Calculated quantities: volumes per atom. Set: 10 crystals that contain chromium. Method: PBEsol. Program: VASP 6.6.1. The column for mean atomic mass is derived from the composition alone.

| crystal | volume per atom (Å³) | mean atomic mass (u) |
|---|---|---|
| CrMoO6 (P4mm) | 13.4 | 30 |
| CrW2MoO12 (Amm2) | 13.6 | 44 |
| CrMoP2 (P-3m1) | 13.1 | 52 |
| Zr3HfCr2N6 (P-62m) | 10.5 | 53 |
| Cr2Co2SiGe (P-6m2) | 11.4 | 54 |
| TiTaCrN3 (P-3m1) | 9.5 | 54 |
| Nb2CrWN4 (Fmm2) | 9.9 | 60 |
| TaCrCN (R3m) | 9.8 | 65 |
| HfCrO2 (P321) | 11.0 | 66 |
| HfCrAs4 (Cm) | 17.1 | 88 |

Of all entries, HfCrAs4 has the largest volume per atom, 17.1 Å³, and TiTaCrN3 the smallest, 9.5 Å³. In this set of crystals, mean atomic mass shows no clear dependence on volume per atom. Mean volume per atom: 9.9 Å³ for the 4 crystals that contain nitrogen, 13.3 Å³ for the remaining crystals.